## Crystals that contain zirconium: calculated minimum direct gaps

For 9 crystals that contain zirconium, the table reports minimum direct gaps as obtained from calculations with LAK. These calculations were carried out in VASP. The atomic positions and cell shapes had been optimised with r2SCAN in advance. The mean atomic mass is included for reference. It is obtained from the formula rather than computed.

```
crystal,mean atomic mass (u),minimum direct gap (eV)
ZrSe2 (Pca2_1),83.06,1.27
ZrHf2TiO8 (C222),52.01,3.57
Zr2HfSiO8 (Amm2),43.08,4.33
Ba3Zr2HfO9 (P4/mmm),61.13,4.19
ZrSnO4 (C2),45.66,3.33
ZrO2 (P4_2/nmc),41.07,4.82
ZrTi2Pb3O9 (Cmmm),63.50,2.73
ZrSe2 (P2_1/c),83.06,1.14
ZrTiO4 (I-4m2),33.85,3.07
```

ZrO2 shows the largest minimum direct gap in the table, with 4.82 eV. ZrSe2 (P2_1/c) lies at the other end, with 1.14 eV. The data show a tendency for the mean atomic mass and the minimum direct gap to move in opposite directions. A crystal with a higher mean atomic mass mostly has a smaller minimum direct gap. The trend does not hold for Ba3Zr2HfO9 relative to ZrTiO4. The mean atomic mass is higher for Ba3Zr2HfO9 (61.13 u) than for ZrTiO4 (33.85 u). The minimum direct gap of Ba3Zr2HfO9 (4.19 eV) is nonetheless larger than that of ZrTiO4 (3.07 eV).